I ran r2SCAN+D3(BJ) calculations in VASP on 9 sheets that contain molybdenum, and the table below collects their layer spacing, mean nearest-neighbour distance and energy above the bulk.

| crystal | form | layer spacing (Å) | mean nearest-neighbour distance (Å) | energy above the bulk (J/m²) |
|---|---|---|---|---|
| WMoTeS3 | 2 layers | 6.6210 | 2.448 | 0.501 |
| MoSeS | 5 layers | 6.3499 | 2.446 | 0.462 |
| WMo3Se4S4 | 2 layers | 6.3424 | 2.444 | 0.498 |
| MoPI | 3 layers | 6.3286 | 2.556 | 1.038 |
| WMoSeS3 | 3 layers | 6.3101 | 2.422 | 0.484 |
| Mo2SeS3 | 3 layers | 6.3055 | 2.420 | 0.457 |
| ReMoSeS3 | 3 layers | 6.2536 | 2.402 | 0.491 |
| ReMoS4 | 2 layers | 6.1609 | 2.376 | 0.487 |
| ReWMoS6 | 2 layers | 6.1365 | 2.383 | 0.487 |

MoPI has the largest mean nearest-neighbour distance here (2.556 Å), while ReMoS4 has the smallest (2.376 Å). Where the layer spacing is larger, the mean nearest-neighbour distance is usually larger too. MoSeS and MoPI do not fit the tendency. With 6.3499 Å against 6.3286 Å, MoSeS has the larger layer spacing, while its mean nearest-neighbour distance of 2.446 Å is smaller than the 2.556 Å of MoPI.